# Ionisation energy and band gap for a set of films that contain cadmium

For 10 films that contain cadmium I computed ionisation energy and band gap at the HSE06 level in VASP 6.6.1. The table gives the values. I took the crystal structures from a previous relaxation with PBEsol.

```
crystal	crystal structure	film	ionisation energy (eV)	band gap (eV)
CdSb(001)	Pbca	8.5 Å	4.86	1.2
CaCdAsBr(11-20)	P-6m2	9.6 Å	4.90	2.2
CdSnAs2(110)	I-42d	6.5 Å	5.33	0.8
HgCdTe2(11-20)	R3m	6.9 Å	5.49	1.7
Cd2AsBr(11-20)	P3m1	6.7 Å	5.64	1.8
CdSe(10-10)	wurtzite	7.5 Å	6.22	2.2
CdHgS2(11-20)	P3m1	8.3 Å	6.50	2.3
CdS(110)	zinc blende	10.3 Å	6.58	2.6
MgZn2CdS4(11-20)	P3m1	9.8 Å	6.85	3.6
ZnCdSnO4(010)	–	10 Å, Zn at the surface	7.84	2.5
```

Sorting by band gap shows a tendency: the crystals with a larger band gap mostly have a higher ionisation energy. CaCdAsBr(11-20) and HgCdTe2(11-20) are an exception. CaCdAsBr(11-20) has the larger band gap (2.2 eV against 1.7 eV). Yet its ionisation energy is lower, at 4.90 eV against 5.49 eV. The largest band gap in the table belongs to MgZn2CdS4(11-20) (3.6 eV), the smallest to CdSnAs2(110) (0.8 eV).